# Crystals of space group Pnma: calculated band gap and volume per atom

Calculated values of band gap and volume per atom are given below for 7 crystals of space group Pnma. All were obtained with PBE in the unnamed plane-wave code.

```
crystal   band gap (eV)  volume per atom (Å³)
PdSi              0.000                15.048
DyMnSi            0.000                17.702
CoWP              0.000                12.212
BiSbSe3           0.921                30.313
TiSO5             2.189                14.149
BaH2              2.846                18.535
NaCaAsO4          3.702                14.782
```

The band gap and the volume per atom do not appear to be related in any clear way here.